The following table gives calculated lattice parameter b, transverse speed of sound and bulk modulus for 21 crystals of space group P2/m that contain nitrogen. The calculations used PET-OMat-S and were carried out with UPET.

```
crystal     b (Å)  transverse speed of sound (km/s)  bulk modulus (GPa)
CrMo3N4      2.83                               4.9               326.4
NbCrMo2N4    2.86                               4.8               302.1
HfTaNb2N4    3.18                               2.8               287.4
ZrHf2WN4     3.21                               3.0               278.2
HfTiNb2N4    3.13                               3.6               278.0
HfTi7N8      3.04                               4.8               268.4
HfTi2NbN4    3.10                               4.0               262.8
TiNb2CrN4    3.05                               3.8               259.1
Hf5NbN6      3.20                               3.2               256.3
ZrHf5N6      3.21                               3.3               250.4
ZrHfTi2N4    3.14                               4.2               249.9
Zr2Hf3CrN6   3.19                               3.5               247.1
ZrHf2TiN4    3.18                               3.7               244.2
Zr6HfVN8     3.22                               4.1               237.5
Zr6CN5       3.26                               4.4               232.8
Sc2AlGa3N6   3.08                               4.4               191.6
ScAl2In3N6   3.18                               4.0               182.0
Y2ScInN4     3.38                               4.1               165.1
Y4Sc3GaN8    3.31                               4.3               164.0
Y3Sc2InN6    3.37                               4.4               160.4
Ca3Mg3N4     3.78                               4.0                73.8
```

The lattice parameter b and the bulk modulus broadly move in opposite directions: where the lattice parameter b is larger, the bulk modulus is usually lower. The tendency does not hold for ZrHf2WN4 and Sc2AlGa3N6. Although the lattice parameter b of ZrHf2WN4 is larger (3.21 Å compared with 3.08 Å), its bulk modulus, 278.2 GPa, is higher than that of Sc2AlGa3N6, 191.6 GPa. A second departure from the tendency appears in the comparison of HfTaNb2N4 with TiNb2CrN4. Here HfTaNb2N4 has the larger lattice parameter b (3.18 Å versus 3.05 Å), whereas its bulk modulus, 287.4 GPa, is higher than the 259.1 GPa computed for TiNb2CrN4. Within the table, the lattice parameter b is largest for Ca3Mg3N4, at 3.78 Å, and smallest for CrMo3N4, at 2.83 Å.